Table of band gaps for crystals of three elements

For 12 crystals of three elements, the table gives the band gaps as calculated with HSE06@PBE in GPAW. Before these calculations, the crystal structures had been relaxed with r2SCAN. Mean atomic masses come from the formulas, not from the calculations.

| crystal | mean atomic mass (u) | band gap (eV) |
|---|---|---|
| BiBrO (Pnma) | 102 | 3.63 |
| Ba2HfO4 (I4/mmm) | 74 | 4.97 |
| Ba2Cl2O (Cmmm) | 72 | 4.57 |
| CaAu2O4 (I4_1/a) | 71 | 3.21 |
| LiInSe2 (I4_1/amd) | 70 | 1.02 |
| NaYSe2 (R-3m) | 67 | 2.83 |
| Hf3GeO8 (Pmmm) | 61 | 3.37 |
| CaLiBr3 (cubic perovskite) | 57 | 4.01 |
| CsKF2 (P4/mmm) | 53 | 7.02 |
| NbNO (C2/m) | 41 | 2.94 |
| Na2Zn2O3 (P4_32_12) | 32 | 3.02 |
| Li3BrO (Pm-3m) | 23 | 5.98 |

In this table, mean atomic mass and band gap show no clear relation. The largest band gap belongs to CsKF2 at 7.02 eV, the smallest band gap to LiInSe2 at 1.02 eV.